Point defects in crystals that contain silicon: maximum atomic spin moment and gap between filled and empty levels

The table below lists the maximum atomic spin moment and gap between filled and empty levels of 9 point defects in crystals that contain silicon, all calculated with HSE06@PBE in GPAW. A relaxation with PBE provided the crystal structures for these calculations.

```
crystal    crystal structure                                      defect  max. spin moment of an atom (μB)  gap between filled and empty levels (eV)
Si3N4                  I-43d                   C-doped, cell of 28 atoms                             0.222                                       2.3
MgSiN2                Pna2_1   N vacancy (site 1 of 2), cell of 31 atoms                             0.142                                       1.2
Ge2SiN4                I-42d                Si vacancy, cell of 27 atoms                             0.261                                       1.3
ZnSiN2                  P3m1  N vacancy (next to 1 Si), cell of 35 atoms                             0.142                                       0.8
Si2GeO6                   C2                                     4.17% H                             0.211                                       1.9
Mg2SiGeN4                 Pc                Si vacancy, cell of 31 atoms                             0.270                                       1.7
Si2GeN4                   Cc                                     6.25% C                             0.227                                       2.2
Hf2SiGeO8                I-4                                     6.25% N                             0.275                                       2.9
SiO2                P4_12_12                                      25% Sb                             0.183                                       1.6
```

Now compare maximum atomic spin moment with gap between filled and empty levels. On the whole, the crystals with a larger maximum atomic spin moment are also the ones whose gap between filled and empty levels is larger. An exception appears with the Si vacancy in Ge2SiN4 and Si2GeO6 with 4.17% H. Although the Si vacancy in Ge2SiN4 has the larger maximum atomic spin moment (0.261 μB against 0.211 μB), its gap between filled and empty levels of 1.3 eV is smaller than the 1.9 eV of Si2GeO6 with 4.17% H. A further exception is found with the Si vacancy in Mg2SiGeN4 and C-doped Si3N4. Of the two, the Si vacancy in Mg2SiGeN4 has the larger maximum atomic spin moment, 0.270 μB compared with 0.222 μB for C-doped Si3N4, but its gap between filled and empty levels is smaller, at 1.7 eV against 2.3 eV. Compare the Si vacancy in Mg2SiGeN4 and Hf2SiGeO8 with 6.25% N. Their maximum atomic spin moment is nearly the same (0.270 μB and 0.275 μB), but their gap between filled and empty levels differs clearly: 1.7 eV against 2.9 eV.